## The density and mean nearest-neighbour distance of crystals that contain iron from calculation

Listed in the table are the density and mean nearest-neighbour distance of 11 crystals that contain iron, computed with EAM using the LAMMPS code. The mean atomic mass, by contrast, is not a result of the calculations. It can be found from the formula.

| crystal | structure | density (g/cm³) | mean atomic mass (u) | mean nearest-neighbour distance (Å) |
|---|---|---|---|---|
| FeAu3 | Cu3Au type | 17.32 | 161.7 | 2.80 |
| FeNiPd2 | P4/mmm | 10.25 | 81.8 | 2.64 |
| Fe7Cu | Fm-3m | 7.90 | 56.8 | 2.57 |
| FeMo | Cmme | 9.09 | 75.9 | 2.53 |
| Fe3Mo | Fm-3m | 8.78 | 65.9 | 2.53 |
| FeCo2 | CdI2 type | 8.56 | 57.9 | 2.51 |
| Fe3Ni5Pt4 | Amm2 | 14.35 | 103.4 | 2.51 |
| Fe9CoPd2 | P4/mmm | 8.88 | 64.5 | 2.49 |
| Fe14CoNi | Cmmm | 8.00 | 56.2 | 2.47 |
| Fe13Co3 | P4/mmm | 8.09 | 56.4 | 2.47 |
| Fe3Co | P4/mmm | 8.15 | 56.6 | 2.47 |

If you sort the table by mean nearest-neighbour distance, you will find that a larger mean nearest-neighbour distance generally means a higher mean atomic mass. One exception is worth pointing out: Fe7Cu has a larger mean nearest-neighbour distance than Fe3Ni5Pt4 (2.57 Å against 2.51 Å), but its mean atomic mass is lower, 56.8 u compared with 103.4 u.